### Films with (010) faces: calculated band gap and ionisation energy

Here I report calculated band gap and ionisation energy for 6 films with (010) faces. All values come from PBEsol calculations carried out in the unnamed code.

| crystal | crystal structure | film | band gap (eV) | ionisation energy (eV) |
|---|---|---|---|---|
| SnPb4TeSe4(010) | R3m | 4.3 Å | 1.278 | 4.658 |
| Pb2TeSe(010) | C2/m | 17.8 Å | 0.633 | 4.732 |
| La2ScInO6(010) | P2_1/c | 5.7 Å | 2.980 | 4.991 |
| Li3AlGa2O6(010) | Cm | 9.2 Å | 1.982 | 6.085 |
| ThZrTiO6(010) | Cm | 3.9 Å | 3.721 | 6.763 |
| GaHO2(010) | Pnma | 5.9 Å | 2.971 | 7.423 |

- A larger band gap mostly goes along with a higher ionisation energy in this set.
- An exception: SnPb4TeSe4(010) has a larger band gap than Pb2TeSe(010) (1.278 eV against 0.633 eV), yet its ionisation energy of 4.658 eV is lower than the 4.732 eV of Pb2TeSe(010).
- The band gap ranges from 0.633 eV for Pb2TeSe(010) to 3.721 eV for ThZrTiO6(010).
- I find a similar band gap for La2ScInO6(010) and GaHO2(010), 2.980 eV against 2.971 eV, while the ionisation energy separates them clearly, 4.991 eV against 7.423 eV.